**Band gap and density of crystals that contain oxygen**

The table below lists the band gap and density of 12 crystals that contain oxygen, all calculated with AM05 in SIESTA 5.4.2.

```
crystal            structure  band gap (eV)  density (g/cm³)
BaHf2PbO6               Amm2          3.571            9.287
PbTiO3                   R3m          2.164            8.130
HfGeO4               P-42_1m          2.165            7.866
Li3Hg2SbO6              C2/m          0.720            7.484
BaNbO3      cubic perovskite          0.000            6.770
Ga2O3                    R3m          1.757            5.946
Mg3ZnSn2O8              R-3m          1.187            5.144
Si3GeO8                 C2/m          3.445            4.741
VBO3                    R-3c          0.000            4.151
NaHO                     R3m          3.422            2.194
Si3GeO8                 P3m1          4.604            2.141
NaO                 P4_2/mmc          0.000            1.935
```

Of all the crystals in the table, BaHf2PbO6 has the highest density, 9.287 g/cm³, and NaO the lowest, 1.935 g/cm³. Knowing the density of a crystal in this table tells us little about its band gap. It should be remembered that not all of these crystals are known to be makeable. Calculations of this kind cannot settle that, and some exist only on paper.